# Crystals that contain gallium: maximum zone-centre phonon frequency without LO shift and electronic permittivity

Calculations with r2SCAN in the unnamed plane-wave code supply the maximum zone-centre phonon frequency without LO shift and electronic permittivity of the 13 crystals that contain gallium shown below. The column of mean atomic mass is derived from the chemical formulae rather than from the calculations.

| crystal | mean atomic mass (u) | max. phonon at Γ, no LO shift (cm⁻¹) | electronic relative permittivity |
|---|---|---|---|
| LiGaMo2O8 (P-1) | 33.0 | 995.4 | 3.54 |
| Al2GaInO6 (Cm) | 33.5 | 842.6 | 3.61 |
| GaI3O9 (P6_3) | 45.7 | 833.0 | 3.84 |
| Al5Ga3N8 (Pm) | 28.5 | 810.5 | 4.61 |
| TaNbGa2O8 (P2) | 45.1 | 834.5 | 4.82 |
| Al2GaInN4 (Pm) | 36.8 | 739.2 | 5.14 |
| YAl2GaN4 (Pm) | 33.6 | 753.6 | 5.30 |
| Al3GaIn2N6 (P3m1) | 38.7 | 830.0 | 5.38 |
| Mg2GaAgSe4 (I-42m) | 67.8 | 281.9 | 5.53 |
| AlGaCu2S4 (I-4) | 44.0 | 436.9 | 6.65 |
| Al7GaP8 (Pm) | 31.6 | 439.1 | 7.61 |
| GaInP2 (Pmn2_1) | 61.6 | 368.7 | 9.62 |
| GaP (R-3m) | 50.3 | 465.7 | 10.97 |

In general, a higher electronic permittivity is accompanied by a lower maximum zone-centre phonon frequency without LO shift, though the relation is not strict. An exception is found in GaP and Mg2GaAgSe4. The electronic permittivity of GaP is higher (10.97 against 5.53), but its maximum zone-centre phonon frequency without LO shift, at 465.7 cm⁻¹, is higher than that of Mg2GaAgSe4, at 281.9 cm⁻¹. The electronic permittivity ranges from 3.54 for LiGaMo2O8 to 10.97 for GaP.